## A table of energy above the bulk, mean nearest-neighbour distance and minimum direct gap for sheets that contain selenium

We worked through 11 sheets that contain selenium in VASP 6.6.1, computing the energy above the bulk, mean nearest-neighbour distance and minimum direct gap of each with r2SCAN+D3(BJ), and the results went into the table below.

```
crystal             form  energy above the bulk (J/m²)  mean nearest-neighbour distance (Å)  minimum direct gap (eV)
HfSe2       single layer                          0.33                                2.666                     1.82
Zr2TiSe6    single layer                          0.36                                2.619                     0.44
ZrHfSe3S        2 layers                          0.35                                2.608                     0.88
Sb4Se3S3    single layer                          0.49                                2.557                     1.52
Ga2InSe3    single layer                          0.26                                2.500                     2.27
Pt2SnSe4S2      2 layers                          0.33                                2.465                     1.50
Pt2Sn2SeS7  single layer                          0.31                                2.451                     2.19
AlSe        single layer                          0.22                                2.447                     3.04
W2MoSe3S3   single layer                          0.43                                2.442                     1.75
Ga2Se5      single layer                          0.29                                2.419                     1.88
ZrSeS2          2 layers                          0.35                                2.390                     1.07
```

The largest minimum direct gap in the table belonged to AlSe (3.04 eV), and the smallest minimum direct gap belonged to Zr2TiSe6 (0.44 eV). When we lined up energy above the bulk against minimum direct gap, the crystals with a higher energy above the bulk mostly had a smaller minimum direct gap, though not in every case. An exception we marked was Sb4Se3S3. Its energy above the bulk of 0.49 J/m² was higher than the 0.35 J/m² of ZrHfSe3S, but its minimum direct gap of 1.52 eV came out larger than the 0.88 eV of ZrHfSe3S. When we split the table, the 3 crystals that contain zirconium averaged a minimum direct gap of 0.80 eV and the rest one of 2.00 eV.